**Band gaps across crystals that contain strontium**

Calculations with mBJ in VASP supplied the band gaps shown for the 11 crystals that contain strontium in this table. Before these calculations, each structure was relaxed with r2SCAN. The mean atomic mass needs no calculation of this kind, since it is fixed by the formula of each crystal.

```
crystal	structure	band gap (eV)	mean atomic mass (u)
SrHfO3	P6_3/mmc	5.22	63
SrMoO4	I4_1/a	4.37	41
SrGeH2O4	I-42d	6.64	28
BaSr2Sn4PbO12	I4/mmm	2.66	59
Ba3SrTa2O9	P-3m1	4.64	67
SrCa2S3	P-3m1	3.48	44
SrZrO3	P4mm	4.36	45
BaSr2Ti3O9	P-3m1	2.76	40
Sr3WO6	Fm-3m	3.96	54
Sr2TaAlO6	P4/mmm	2.28	48
Ba2SrTi3O9	Cmmm	2.70	43
```

Within this table there is no discernible connection between the band gap and the mean atomic mass.